**Density of states near the Fermi level and maximum atomic spin moment of point defects in crystals that contain copper**

The table holds density of states near the Fermi level and maximum atomic spin moment for 9 point defects in crystals that contain copper. The values come from WC calculations run in SIESTA. The crystal structures were relaxed beforehand with PBEsol.

```
crystal     crystal structure                        defect  DOS within 0.4 eV of the Fermi level (states/eV per atom)  max. spin moment of an atom (μB)
Cu3AsSe4                I-42m    Mn-doped, cell of 32 atoms                                                        0.4                               3.8
NiCu3              Cu3Au type                      4.17% Mn                                                        0.5                               3.4
Co4Cu3                   P3m1                      12.5% Ni                                                        0.8                               1.6
Mg2ZnCuO4               P-6m2  Zn vacancy, cell of 31 atoms                                                        0.2                               0.5
CoCu5                    R-3m  Co vacancy, cell of 23 atoms                                                        0.7                               1.5
Co5Cu                   P-62m                        25% Ni                                                        0.9                               1.6
CoNiCu                   P3m1                      11.1% Li                                                        1.0                               1.6
AlFeCu3Pd3              P-4m2                      16.7% Ga                                                        0.6                               3.2
Fe2Co3Cu3               P-4m2                      16.7% Ni                                                        0.8                               2.7
```

The largest maximum atomic spin moment in the table belongs to Mn-doped Cu3AsSe4 (3.8 μB), the smallest to the Zn vacancy in Mg2ZnCuO4 (0.5 μB). No clear link between density of states near the Fermi level and maximum atomic spin moment appears here.